Calculated minimum optical phonon frequency, maximum zone-centre phonon frequency without LO shift and volume per atom for crystals of space group P-43m that contain phosphorus

Below are minimum optical phonon frequency, maximum zone-centre phonon frequency without LO shift and volume per atom of 6 crystals of space group P-43m that contain phosphorus. All values were calculated with PBE+D3(BJ) in CP2K 2026.2.

```
crystal,min. optical phonon at Γ (cm⁻¹),"max. phonon at Γ, no LO shift (cm⁻¹)",volume per atom (Å³)
Al4As3P,97,404.8,22.2
Ga4PN3,161,554.4,13.6
In4SbP3,59,297.3,28.0
Al4AsP3,118,433.4,20.9
In4As3P,40,295.2,28.1
Ga4As3P,120,349.1,22.4
```

The volume per atom of In4As3P, 28.1 Å³, is the largest in the table. That of Ga4PN3, 13.6 Å³, is the smallest. The order by maximum zone-centre phonon frequency without LO shift and the order by volume per atom are exact reverses throughout. Down the group, volume per atom rises at each step: Al4As3P 22.2 Å³, Ga4As3P 22.4 Å³, In4As3P 28.1 Å³.